Below are band gap, density and formation energy of 6 crystals that contain iodine, calculated with WC using Quantum ESPRESSO.

```
crystal    structure  band gap (eV)  density (g/cm³)  formation energy (eV/atom)
TlAgI2        I4/mcm          1.185              7.4                      -0.532
InTlAg2I4       I422          0.708              6.9                      -0.487
NaAgIBr          R3m          1.804              5.1                      -0.918
CsBaI3          Pnma          3.623              4.5                      -1.898
InAgI2        I4/mcm          0.362              6.3                      -0.443
CsPbI3          Pnma          2.360              5.5                      -1.197
```

The band gap and the density tend to move in opposite directions: larger band gap, lower density. TlAgI2 breaks the pattern relative to InAgI2, with a larger band gap (1.185 eV vs 0.362 eV) but a higher density (7.4 g/cm³ vs 6.3 g/cm³). The density ranges from 4.5 g/cm³ for CsBaI3 to 7.4 g/cm³ for TlAgI2.